The table lists the bulk modulus and elastic constant C44 of 14 crystals of four elements, all calculated with r2SCAN in the unnamed plane-wave code.

\begin{tabular}{lrrr}
\hline
crystal & structure & bulk modulus (GPa) & C44 (GPa) \\
\hline
CsLiWO4 & F-43m & 36.93 & 20 \\
Li2HgSiSe4 & I-42m & 37.96 & 18 \\
LaSc2S4Cl & P4/mmm & 59.16 & 8 \\
Ca6SiBiN2 & Fm-3m & 60.95 & 48 \\
Mg6Zn2BN & P4/mmm & 62.42 & 23 \\
BaSrMn2F12 & R-3m & 62.53 & 24 \\
ZnCu2GeSe4 & I-42m & 68.05 & 42 \\
Ti3Al2WC2 & P3m1 & 167.09 & 137 \\
Ca2ZrTiO6 & P4/mmm & 179.89 & 82 \\
Al4Co2AgRu & I4/mmm & 180.35 & 118 \\
AlGaIn2O6 & R3 & 189.01 & 83 \\
HfPtRuSi2 & I-4m2 & 213.75 & 77 \\
HfTaNb2C4 & I-4m2 & 302.26 & 192 \\
HfNb2WN4 & P-6m2 & 325.86 & 155 \\
\hline
\end{tabular}

Crystals with a higher elastic constant C44 tend to have a higher bulk modulus as well. Compare Ti3Al2WC2 with HfPtRuSi2: the elastic constant C44 of Ti3Al2WC2, 137 GPa, exceeds that of HfPtRuSi2, 77 GPa, yet the bulk modulus of Ti3Al2WC2, 167.09 GPa, is lower than the 213.75 GPa of HfPtRuSi2. We also find the reverse behaviour for CsLiWO4 and LaSc2S4Cl: the elastic constant C44 of CsLiWO4 (20 GPa) is higher than that of LaSc2S4Cl (8 GPa), but the bulk modulus of CsLiWO4 (36.93 GPa) is lower than that of LaSc2S4Cl (59.16 GPa). LaSc2S4Cl has the lowest elastic constant C44 of the set and HfTaNb2C4 the highest, with 8 GPa and 192 GPa. Calculations of this kind do not show whether all of these crystals can be made, and some of them exist only on paper.